Calculated maximum atomic spin moment and maximum gap near the Fermi level for point defects in crystals that contain lithium

This table lists the maximum atomic spin moment and maximum gap near the Fermi level of 7 point defects in crystals that contain lithium. All values were calculated with PW91 in SIESTA 5.4.2. Before these calculations, the structures had been relaxed with PBE.

| crystal | crystal structure | defect | max. spin moment of an atom (μB) | max. gap near the Fermi level (eV) |
|---|---|---|---|---|
| Li2TaNbO6 | R3 | Li vacancy (site 1 of 2), cell of 39 atoms | 0.087 | 3.28 |
| LiNbO3 | R3c | Li vacancy, cell of 39 atoms | 0.108 | 3.22 |
| Li2AlGaO4 | C222_1 | Sn-doped, cell of 32 atoms | 0.259 | 2.61 |
| KNaLi2Se2 | P4mm | Sb-doped, cell of 24 atoms | 0.587 | 1.12 |
| Li2HfWO6 | R3 | V-doped, cell of 40 atoms | 0.860 | 2.19 |
| LiH | rock salt | Co-doped, cell of 54 atoms | 1.458 | 1.06 |
| Li2MgMn3O8 | R-3m | Fe-doped, cell of 28 atoms | 2.815 | 0.36 |

The largest maximum atomic spin moment belongs to Fe-doped Li2MgMn3O8 (2.815 μB). The smallest maximum atomic spin moment belongs to the Li vacancy in Li2TaNbO6 (0.087 μB). Compare the maximum gap near the Fermi level with the maximum atomic spin moment. On the whole, a larger maximum gap near the Fermi level comes with a smaller maximum atomic spin moment. V-doped Li2HfWO6 and Sb-doped KNaLi2Se2 break the pattern. V-doped Li2HfWO6 has the larger maximum gap near the Fermi level, at 2.19 eV against 1.12 eV. Its maximum atomic spin moment, 0.860 μB, is larger than the 0.587 μB of Sb-doped KNaLi2Se2.